This table gives the density and mean nearest-neighbour distance for 10 crystals that contain nickel. The values come from calculations with vdW-DF-cx, done in VASP. The mean atomic mass is not a result of the calculations. It follows from the formula.

| crystal | structure | density (g/cm³) | mean atomic mass (u) | mean nearest-neighbour distance (Å) |
|---|---|---|---|---|
| Al2NiRu | I4/mmm | 7.06 | 53 | 2.524 |
| Al2NiRu | Cmmm | 7.06 | 53 | 2.512 |
| Al2NiRu | P4/mmm | 7.07 | 53 | 2.537 |
| AlGaNi2 | P4/mmm | 7.49 | 54 | 2.489 |
| Mn2Fe4CoNi | Pmmm | 8.43 | 56 | 2.425 |
| FeCoNiPd | Pmmm | 9.81 | 70 | 2.530 |
| FeCo3Ni3Pt | P-4m2 | 11.17 | 75 | 2.474 |
| NiTe | NiAs type | 8.61 | 93 | 2.627 |
| Fe2Ni3Au3 | P-4m2 | 13.62 | 110 | 2.607 |
| Ta8Ni3Pt | P422 | 15.91 | 152 | 2.546 |

The 4 crystals that contain aluminium have a mean density of 7.17 g/cm³. For the others, the mean is 11.26 g/cm³. As a tendency, the mean atomic mass is higher in crystals whose density is higher. This does not hold for every pair.

FeCoNiPd does not fit the pattern when set beside NiTe. Its density is higher (9.81 g/cm³ against 8.61 g/cm³). Its mean atomic mass is lower (70 u against 93 u). NiTe has the heavier atoms, yet it is the less dense of the two. The reason is the volume per atom, 18.0 Å³ for NiTe and 11.8 Å³ for FeCoNiPd. The extra room more than makes up for the extra mass.